### Computed transverse speed of sound and elastic constant C33 of crystals that contain germanium

Below are transverse speed of sound and elastic constant C33 of 15 crystals that contain germanium. They come from PBE calculations run in the unnamed code.

```
crystal           transverse speed of sound (km/s)  C33 (GPa)
GeSnC6 (P-42m)                               5.396     523.78
GeO2 (P4_2/mnm)                              4.548     502.33
ZrHfGe2O8 (I-4)                              3.517     286.54
SiGe5N8 (I-4)                                4.486     280.05
Hf2GeN4 (I-42d)                              2.793     257.66
GeSnN2 (R-3m)                                3.140     212.73
Pd2SiGe (P4/mmm)                             1.593     162.78
Si4GeSn (P3m1)                               3.687     153.80
CaSiGe (R3m)                                 3.576     118.46
Ge3TeS2 (P-3m1)                              2.936      96.38
Ge3Pb (P-4m2)                                2.007      68.28
La3ScGe3 (P-6m2)                             2.183      62.69
GeO2 (P4_12_12)                              2.556      40.27
GeSe2 (I-42d)                                1.550      29.76
ZrGeTe (P4/nmm)                              2.095      19.27
```

On the whole, the transverse speed of sound follows the elastic constant C33 upward. One exception involves Hf2GeN4 and CaSiGe. Of the two, Hf2GeN4 has the higher elastic constant C33, 257.66 GPa to 118.46 GPa. Its transverse speed of sound, at 2.793 km/s, is lower than the 3.576 km/s of CaSiGe.

Pd2SiGe and GeO2 (P4_12_12) form one more exception. Pd2SiGe has the higher elastic constant C33 of the two, 162.78 GPa against 40.27 GPa. Its transverse speed of sound is lower all the same, 1.593 km/s against 2.556 km/s. The 3 crystals that contain tin have a mean transverse speed of sound of 4.074 km/s. The others average 2.820 km/s.